Given below are transverse speed of sound and lattice parameter a of 10 crystals of the Cu3Au type, as calculated with AM05 using SIESTA.

```
crystal,transverse speed of sound (km/s),a (Å)
Ni3Au,2.437,3.6324
Co3Au,2.703,3.6386
Cu3Ag,2.308,3.7028
Fe3Au,2.460,3.7099
Ag3Au,1.690,4.0772
InAg3,1.636,4.1694
NaIn3,1.451,4.6482
NaSn3,1.403,4.7051
NaPb3,1.110,4.8926
LiLa3,1.230,5.0477
```

The highest transverse speed of sound is found for Co3Au (2.703 km/s), the lowest for NaPb3 (1.110 km/s). A higher transverse speed of sound mostly goes with a smaller lattice parameter a here.

Compare Co3Au (transverse speed of sound 2.703 km/s, lattice parameter a 3.6386 Å) with Ni3Au (transverse speed of sound 2.437 km/s, lattice parameter a 3.6324 Å). Co3Au has the higher transverse speed of sound, yet the larger lattice parameter a. A mean transverse speed of sound of 2.322 km/s is found for the 4 crystals that contain gold, against 1.523 km/s for the rest.